## The mean nearest-neighbour distance and surface energy of films that contain nitrogen

Calculations with PBE, carried out in GPAW, provide the mean nearest-neighbour distance and surface energy of the 18 films that contain nitrogen listed in the table below.

<table>
<tr><th>crystal</th><th>crystal structure</th><th>film</th><th>mean nearest-neighbour distance (Å)</th><th>surface energy (J/m²)</th></tr>
<tr><td>Cs4NF(010)</td><td>C2/m</td><td>9.0 Å</td><td>2.767</td><td>0.093</td></tr>
<tr><td>Sr2NF(11-20)</td><td>R-3m</td><td>5.7 Å</td><td>2.477</td><td>1.001</td></tr>
<tr><td>InN(001)</td><td>rock salt</td><td>9.4 Å</td><td>2.327</td><td>0.756</td></tr>
<tr><td>HfNbCN(11-20)</td><td>R3m</td><td>8.0 Å</td><td>2.125</td><td>2.883</td></tr>
<tr><td>HfTi2N3(010)</td><td>Immm</td><td>4.4 Å</td><td>2.112</td><td>1.379</td></tr>
<tr><td>TaVN(100)</td><td>P4/nmm</td><td>6.1 Å</td><td>2.059</td><td>2.977</td></tr>
<tr><td>HfNF(001)</td><td>P-1</td><td>5.3 Å</td><td>2.030</td><td>1.137</td></tr>
<tr><td>AlN(110)</td><td>rock salt</td><td>10.1 Å</td><td>1.979</td><td>3.109</td></tr>
<tr><td>GeSnN2(010)</td><td>Ima2</td><td>3.9 Å</td><td>1.893</td><td>1.002</td></tr>
<tr><td>ZnGeN2(11-20)</td><td>R3m</td><td>9.7 Å</td><td>1.874</td><td>1.097</td></tr>
<tr><td>CoN(110)</td><td>zinc blende</td><td>9.0 Å</td><td>1.802</td><td>1.132</td></tr>
<tr><td>Ge2N2O(010)</td><td>Cmc2_1</td><td>5.8 Å</td><td>1.788</td><td>1.457</td></tr>
<tr><td>ZnSiN2(11-20)</td><td>P3m1</td><td>9.2 Å</td><td>1.778</td><td>0.903</td></tr>
<tr><td>Si2GeN4(010)</td><td>P2_1/m</td><td>4.5 Å</td><td>1.716</td><td>2.484</td></tr>
<tr><td>Si3N4(0001)</td><td>P6_3/m</td><td>7.3 Å</td><td>1.693</td><td>2.678</td></tr>
<tr><td>SiGeN2O(100)</td><td>P2_1</td><td>4.8 Å</td><td>1.674</td><td>1.537</td></tr>
<tr><td>Si2N2O(010)</td><td>Cmc2_1</td><td>11.1 Å</td><td>1.669</td><td>1.985</td></tr>
<tr><td>B2PN(11-20)</td><td>R3m</td><td>8.7 Å</td><td>1.637</td><td>0.377</td></tr>
</table>

Of the crystals in the table, AlN(110) has the highest surface energy (3.109 J/m²) and Cs4NF(010) the lowest (0.093 J/m²). For the crystals considered here, the mean nearest-neighbour distance and the surface energy vary largely independently of each other. With values of 2.059 Å and 2.030 Å, TaVN(100) and HfNF(001) are nearly alike in mean nearest-neighbour distance, whereas their surface energy of 2.977 J/m² and 1.137 J/m² sets them clearly apart.